Single layers: ionisation energy and electron affinity

Calculated with PBEsol+D3(BJ) in GPAW 26.7.0: ionisation energy and electron affinity for 9 single layers. Before these runs, each structure was relaxed with PBE.

| crystal | ionisation energy (eV) | electron affinity (eV) |
|---|---|---|
| BiSbS3 | 6.0 | 5.333 |
| BiSbSeS2 | 5.8 | 5.266 |
| Bi3Sb3Se5S4 | 5.7 | 5.179 |
| BiSbSe3 | 5.7 | 5.122 |
| Bi3Sb3Se8S | 5.7 | 5.107 |
| InS | 6.3 | 4.609 |
| LaBiSe2O | 5.4 | 4.518 |
| LaBiS2O | 5.3 | 4.500 |
| LaBiSeSO | 5.3 | 4.439 |

- BiSbS3 has the largest electron affinity at 5.333 eV. LaBiSeSO has the smallest electron affinity at 4.439 eV.
- Electron affinity tends to be larger where ionisation energy is higher.
- Compare InS and Bi3Sb3Se5S4. InS has a higher ionisation energy (6.3 eV vs 5.7 eV), but its electron affinity is smaller: 4.609 eV vs 5.179 eV.